## Mean nearest-neighbour distances for a set of crystals of two elements

Calculations with PW91 in VASP were carried out for 12 crystals of two elements, and the resulting mean nearest-neighbour distances are collected in the table. The mean atomic mass in the table is not a result of the calculations but follows directly from the formula.

| crystal | mean atomic mass (u) | mean nearest-neighbour distance (Å) |
|---|---|---|
| PtIr (P4/mmm) | 193.7 | 2.78 |
| AuPd (P4/mmm) | 151.7 | 2.86 |
| MgAu2 (cubic Laves) | 139.4 | 2.92 |
| W2C (Pbcn) | 126.6 | 2.12 |
| HfSe2 (P4_2/nmc) | 112.1 | 2.67 |
| AgMo (R-3m) | 101.9 | 2.77 |
| AgMo (WC type) | 101.9 | 2.77 |
| FePd (CsCl type) | 81.1 | 2.64 |
| HfS2 (P4_2/nmc) | 80.9 | 2.53 |
| WO3 (P4/nmm) | 58.0 | 1.84 |
| ZrN (zinc blende) | 52.6 | 2.15 |
| Co4N (Pm-3m) | 49.9 | 2.02 |

A larger mean nearest-neighbour distance mostly goes together with a higher mean atomic mass in this table. A counterexample is given by FePd and W2C. Although FePd has the larger mean nearest-neighbour distance (2.64 Å against 2.12 Å), a lower mean atomic mass is obtained for it (81.1 u against 126.6 u). The same is seen when MgAu2 is compared with PtIr. Although the mean nearest-neighbour distance of MgAu2 is larger (2.92 Å vs. 2.78 Å), the mean atomic mass of MgAu2 is lower, at 139.4 u compared with 193.7 u for PtIr.